## Calculated change in volume per atom, distance to the site's neighbours and substitution energy of point defects in crystals that contain cadmium

Listed below are the change in volume per atom, distance to the site's neighbours and substitution energy of 8 point defects in crystals that contain cadmium. All values were obtained from calculations with PET-OMat-S in UPET.

\begin{tabular}{lrrrrr}
\hline
crystal & crystal structure & defect & change in volume (\%) & mean distance to neighbours (Å) & substitution energy (eV) \\
\hline
Li2CdPd & Heusler & Sb-doped, cell of 32 atoms & 3.101 & 2.783 & 0.0 \\
Zr4CdSnC2 & P-6m2 & Bi-doped, cell of 32 atoms & 0.354 & 3.249 & 0.6 \\
MgCd3Te4 & R3m & Ga-doped, cell of 32 atoms & -0.504 & 2.753 & 0.7 \\
Ga2CdGeN4 & I-4 & Hg-doped, +1.5\% biaxial strain in the (001) plane, cell of 32 atoms & 0.269 & 2.266 & 1.4 \\
Zn3Cd2Te2S3 & R3m & Sb-doped, cell of 40 atoms & -0.043 & 2.633 & 1.4 \\
ZnCd2Te2Se & P3m1 & As-doped, cell of 24 atoms & -0.050 & 2.607 & 1.5 \\
CdSiP2 & I-42d & Ni-doped, cell of 32 atoms & -0.399 & 2.204 & 1.6 \\
Cd2SeS & P-4m2 & P-doped, cell of 32 atoms & -0.464 & 2.498 & 1.8 \\
\hline
\end{tabular}

A larger distance to the site's neighbours tends to go with a lower substitution energy in this table. As-doped ZnCd2Te2Se and Hg-doped Ga2CdGeN4 run against this tendency. Although As-doped ZnCd2Te2Se has the larger distance to the site's neighbours (2.607 Å, compared with 2.266 Å for Hg-doped Ga2CdGeN4), its substitution energy of 1.5 eV is higher than the 1.4 eV of Hg-doped Ga2CdGeN4. In this set, the distance to the site's neighbours is largest for Bi-doped Zr4CdSnC2 and smallest for Ni-doped CdSiP2, with values of 3.249 Å and 2.204 Å. All defects were treated as neutral. Their energies are given for atoms exchanged with the pure elements.